### Data brief: change in volume per atom, maximum atomic spin moment and distance to the site's neighbours of point defects in crystals that contain vanadium

This brief records the change in volume per atom, maximum atomic spin moment and distance to the site's neighbours calculated for 15 point defects in crystals that contain vanadium. All values came from PBE+D3(BJ) calculations run in VASP.

```
crystal    crystal structure                                                                defect  change in volume (%)  max. spin moment of an atom (μB)  mean distance to neighbours (Å)
VMoS4                  P-6m2                                            Sc-doped, cell of 24 atoms                   2.8                             0.000                             2.48
VReS4                  P-6m2                                                                25% Sb                   9.5                             0.420                             2.79
VWSe4                  P-6m2                                            Nb-doped, cell of 24 atoms                   0.6                             0.864                             2.57
VS2                CdI2 type                                                                25% Sb                  10.0                             0.421                             2.81
VWTe2S2                P-6m2                                            Nb-doped, cell of 24 atoms                   1.2                             0.005                             2.75
VWS4                   P-6m2                                                                25% As                   1.7                             0.360                             2.65
VWSe2S2                P-6m2                                            Bi-doped, cell of 24 atoms                   1.3                             0.183                             2.89
VSbSe4                 P-6m2                                                                25% Cl                   1.1                             1.025                             2.88
V2O5                    Pmmn                                                                  5% N                  -1.0                             0.470                             1.67
VMoSe2S2               P-6m2                                                              12.5% Cl                   0.8                             0.001                             2.44
TiVS4                  P-3m1  Al-doped, −2.4% biaxial strain in the (0001) plane, cell of 24 atoms                   0.5                             0.176                             2.35
VMo3Te2S6               P3m1                                             P-doped, cell of 36 atoms                  -0.4                             0.774                             2.43
V2W2TeS7                P3m1                                                               14.3% P                  -0.7                             0.765                             2.43
V2SeS3                  P3m1                                            Te-doped, cell of 24 atoms                   3.8                             0.777                             2.67
VMo3S8                 P-6m2                                                              4.17% Br                   1.0                             0.000                             2.53
```

In this set, the change in volume per atom did not follow the maximum atomic spin moment in any clear way. The maximum atomic spin moment hardly differed between V2W2TeS7 with 14.3% P (0.765 μB) and Te-doped V2SeS3 (0.777 μB), while the change in volume per atom did: -0.7 % against 3.8 %.